**Titanium-doped crystals: substitution energy, distance to the site's neighbours and change in volume per atom**

For each of 9 titanium-doped crystals, the table shows the substitution energy, distance to the site's neighbours and change in volume per atom. These figures were computed with PET-OMat-S, using UPET.

```
crystal     crystal structure                      defect  substitution energy (eV)  mean distance to neighbours (Å)  change in volume (%)
Zr3HfO8                 I-42m  Ti-doped, cell of 24 atoms                       1.5                             1.89                  -0.7
AlF3                ReO3 type  Ti-doped, cell of 32 atoms                       1.3                             1.95                   0.0
BaHfAl4                 F-43m  Ti-doped, cell of 24 atoms                       0.3                             3.34                  -0.1
InAs              zinc blende  Ti-doped, cell of 32 atoms                       0.0                             2.52                  -0.9
HfNbAlC                 P-3m1  Ti-doped, cell of 32 atoms                       0.0                             2.15                  -1.1
InHgAsSe                  R3m  Ti-doped, cell of 28 atoms                      -0.2                             2.50                  -1.0
ScAlCl6                   R-3  Ti-doped, cell of 32 atoms                      -0.5                             2.41                   0.9
AlGaO3                    R3c  Ti-doped, cell of 40 atoms                      -2.3                             2.01                   0.3
Ba3In2O5F2             I4/mmm  Ti-doped, cell of 24 atoms                      -4.0                             1.96                  -2.4
```

At one end of the substitution energy column stands Ti-doped Zr3HfO8 with 1.5 eV. At the other end stands Ti-doped Ba3In2O5F2 with -4.0 eV. Knowing the distance to the site's neighbours of a crystal here says little about its substitution energy. The mean substitution energy is -1.6 eV for the 3 crystals that contain oxygen and 0.1 eV for all others.

These energies are for neutral defects. The pure elements serve as the source and sink of atoms.